Phosphorus-doped crystals: substitution energy, change in volume per atom and distance to the site's neighbours

The table lists substitution energy, change in volume per atom and distance to the site's neighbours for 14 phosphorus-doped crystals. All values were calculated with rev-vdW-DF2 in VASP 6.6.1.

```
crystal	crystal structure	defect	substitution energy (eV)	change in volume (%)	mean distance to neighbours (Å)
GeSb4Te7	P-3m1	P-doped, cell of 36 atoms	0.928	-2.0	2.82
BiSbTeSe2	Cm	P-doped, cell of 30 atoms	1.326	-1.7	2.73
SnSb2Te2S2	R3m	P-doped, cell of 28 atoms	0.433	-2.5	2.65
SnSe2	CdI2 type	P-doped, cell of 27 atoms	1.556	-3.0	2.64
PtSn2Se2S4	P-3m1	P-doped, cell of 36 atoms	1.654	-2.6	2.60
HfS2	CdI2 type	P-doped, cell of 27 atoms	2.738	-1.5	2.56
PtSn2S6	C2/m	P-doped, cell of 27 atoms	1.711	-3.0	2.52
Mo2Te3S	P3m1	P-doped, cell of 24 atoms	1.194	-0.5	2.44
WMoTe2S2	P-6m2	P-doped, cell of 24 atoms	0.014	-2.3	2.44
WMo3Te6Se2	P-6m2	P-doped, cell of 36 atoms	0.886	-1.0	2.43
MoTeSe	P-3m1	P-doped, +1.2% biaxial strain in the (0001) plane, cell of 24 atoms	0.389	-2.1	2.43
MoSeS	P-6m2	P-doped, +2% biaxial strain in the (0001) plane, cell of 24 atoms	1.236	-1.5	2.40
PdPtSe4	P2_1/c	P-doped, cell of 24 atoms	-0.237	-7.3	2.37
Ga2SeS	R3m	P-doped, cell of 28 atoms	1.593	-1.0	2.35
```

No consistent trend links the substitution energy to the distance to the site's neighbours across these crystals. At 2.738 eV, the substitution energy of P-doped HfS2 is the highest in the table. The lowest is that of P-doped PdPtSe4, at −0.237 eV. A mean substitution energy of 0.739 eV is found for the 7 crystals that contain tellurium, against 1.464 eV for the rest.